Results for point defects in crystals that contain gallium: maximum shift of a host atom and maximum gap near the Fermi level

The following 10 point defects in crystals that contain gallium were calculated with PBEsol. The program was VASP. The table shows their maximum shift of a host atom and maximum gap near the Fermi level.

```
crystal   crystal structure                                                                  defect  max. shift of a host atom (Å)  max. gap near the Fermi level (eV)
AlGa3O6                  R3                                        O interstitial, cell of 41 atoms                           0.72                                2.76
AlGaO3                   Cm                               O vacancy (site 5 of 6), cell of 29 atoms                           0.42                                2.75
AlGa2N3                Imm2                                     Al-on-Ga antisite, cell of 30 atoms                           0.05                                2.55
GaInO3                  R3c                                            Ga vacancy, cell of 39 atoms                           0.23                                1.72
GaCuO2                 R-3m                                            Cu vacancy, cell of 27 atoms                           0.07                                1.37
Ga2InN3                P3m1                       Ga-on-In antisite (site 1 of 2), cell of 36 atoms                           0.18                                0.60
Al5GaP6                P3m1                        Al-on-P antisite (site 5 of 6), cell of 36 atoms                           0.24                                0.56
GaP                    R-3m  P vacancy, +0.75% biaxial strain in the (0001) plane, cell of 27 atoms                           0.45                                0.55
Al4GaSb5               Imm2                       Sb-on-Al antisite (site 1 of 2), cell of 30 atoms                           0.33                                0.41
AlGa2Sb3               P3m1                              Ga vacancy (site 2 of 2), cell of 23 atoms                           0.44                                0.32
```

In this table, the maximum gap near the Fermi level and the maximum shift of a host atom show no clear relation. We may divide the table into two groups. The 4 crystals that contain oxygen have a mean maximum gap near the Fermi level of 2.15 eV. The others have one of 0.83 eV.